This table brings together 13 crystals of four elements and their volume per atom, formation energy and maximum atomic spin moment. The numbers come from PBE+U calculations run in VASP. The mean atomic mass is not a result of the calculations. It follows directly from the formula.

| crystal | structure | mean atomic mass (u) | volume per atom (Å³) | formation energy (eV/atom) | max. spin moment of an atom (μB) |
|---|---|---|---|---|---|
| Li4MnCr3O8 | P-1 | 22.9 | 9.2 | -2.34 | 3.8 |
| FeNi3Ge2O8 | P2_1/c | 36.1 | 11.2 | -1.68 | 3.7 |
| Ca2CrMoO6 | P4/mmm | 32.4 | 12.1 | -2.66 | 2.8 |
| VZnCdO4 | P4_322 | 41.8 | 12.1 | -1.93 | 1.0 |
| Fe2CoAg3O6 | C2/m | 49.2 | 12.3 | -1.16 | 4.3 |
| Sr2VMoO6 | Fmm2 | 41.8 | 12.8 | -2.77 | 1.8 |
| RbNb2CoO7 | P2/c | 40.2 | 14.6 | -2.50 | 0.0 |
| BaVFeO4 | Cm | 44.0 | 16.4 | -2.40 | 4.1 |
| VSnBiO5 | P-1 | 57.3 | 16.6 | -2.01 | 0.0 |
| Gd2Co2IrGe5 | Ima2 | 98.8 | 17.3 | -0.61 | 6.9 |
| GdHg3Rh3Ge4 | P-6m2 | 123.5 | 18.9 | -0.14 | 6.9 |
| RbTiFeO4 | Imm2 | 36.2 | 19.8 | -2.57 | 4.2 |
| EuMg2InPd3 | Pmmn | 90.7 | 21.3 | -0.56 | 6.7 |

A higher mean atomic mass mostly goes with a higher formation energy here, although the trend is not strict. Not all crystals follow this pattern. The mean atomic mass is higher for Sr2VMoO6 (41.8 u) than for Li4MnCr3O8 (22.9 u), whereas the formation energy of Sr2VMoO6 (-2.77 eV/atom) is lower than that of Li4MnCr3O8 (-2.34 eV/atom). The 10 crystals that contain oxygen have a mean formation energy of -2.20 eV/atom. The others average -0.44 eV/atom.